## Calculated minimum direct gap and electron affinity, films with (010) faces

The table lists the minimum direct gap and electron affinity of 16 films with (010) faces. All values were calculated with PBE in GPAW.

| crystal | crystal structure | film | minimum direct gap (eV) | electron affinity (eV) |
|---|---|---|---|---|
| TiSiO4(010) | Cmmm | 15.9 Å | 0.816 | 6.67 |
| Ag2O3(010) | Fdd2 | 13.0 Å | 0.350 | 6.39 |
| BiSbO4(010) | Cmmm | 11.2 Å | 1.194 | 5.16 |
| Al3GaAs3P(010) | Cm | 6.0 Å | 0.390 | 4.88 |
| CuSbSe2(010) | Pnma | 8.1 Å | 0.937 | 4.53 |
| Si4GeC3(010) | Cm | 8.1 Å | 0.832 | 4.23 |
| ZnCdHgTe3(010) | Imm2 | 11.4 Å | 0.936 | 4.16 |
| Cu2ICl(010) | Pmc2_1 | 14.0 Å | 1.012 | 4.01 |
| AlGa2N3(010) | Imm2 | 9.5 Å | 2.156 | 3.87 |
| GeSn(010) | P2_1/m | 6.6 Å, H-capped | 0.987 | 3.82 |
| SiGe(010) | Cm | 7.9 Å, H-capped | 1.174 | 3.46 |
| KCdCl3(010) | Pnma | 4.1 Å | 4.205 | 3.35 |
| CsPbI3(010) | Pnma | 9.8 Å | 2.778 | 2.99 |
| SiO2(010) | Cc | 4.4 Å | 5.357 | 2.89 |
| CsGeBr2Cl(010) | Cm | 4.0 Å | 3.402 | 2.54 |
| Cs3ClO(010) | Pnma | 4.5 Å | 1.138 | 1.06 |

A larger minimum direct gap tended to go with a smaller electron affinity in this table. An example that did not follow was BiSbO4(010) against ZnCdHgTe3(010). The minimum direct gap was 1.194 eV for BiSbO4(010) and 0.936 eV for ZnCdHgTe3(010), yet the electron affinity of BiSbO4(010) (5.16 eV) was larger than that of ZnCdHgTe3(010) (4.16 eV).